## On the band gap, mean nearest-neighbour distance and formation energy of crystals that contain indium

The table below collects the band gap, mean nearest-neighbour distance and formation energy of 12 crystals that contain indium, all of them calculated with r2SCAN+rVV10 in the unnamed plane-wave code.

| crystal | structure | band gap (eV) | mean nearest-neighbour distance (Å) | formation energy (eV/atom) |
|---|---|---|---|---|
| LaGaIn2O6 | R3 | 2.62 | 2.057 | -2.3897 |
| Sc3InN4 | Pmmm | 1.06 | 2.245 | -1.6769 |
| MnIn2F4 | I4/mmm | 0.89 | 2.235 | -2.2016 |
| In3AsP2 | Cc | 0.74 | 2.561 | -0.3542 |
| InGeSbS4 | R3m | 0.27 | 2.585 | -0.4611 |
| In5Sb3P2 | R3m | 0.00 | 2.659 | -0.2027 |
| GaInSbP | Cm | 0.00 | 2.494 | -0.2101 |
| Ti2InW | P4/mmm | 0.00 | 2.772 | -0.2343 |
| Ti2In5 | P4/mbm | 0.00 | 2.960 | -0.2568 |
| In2PN | P-3m1 | 0.00 | 2.487 | 0.3011 |
| In4Sb2Te8S | C2/m | 0.00 | 2.860 | -0.3350 |
| InPd | R-3m | 0.00 | 2.780 | -0.4384 |

Of the crystals listed, Ti2In5 has the largest mean nearest-neighbour distance, 2.960 Å, and LaGaIn2O6 the smallest, at 2.057 Å. A tendency can be seen between the two properties, in that a larger band gap usually comes with a smaller mean nearest-neighbour distance. A departure from this tendency is seen for InGeSbS4 and In2PN. Of the two, InGeSbS4 has the larger band gap, 0.27 eV compared with 0.00 eV, whereas its mean nearest-neighbour distance, 2.585 Å, is larger than the 2.487 Å of In2PN.

The calculations leave open whether all of the crystals considered can be made, and a number of them exist only on paper.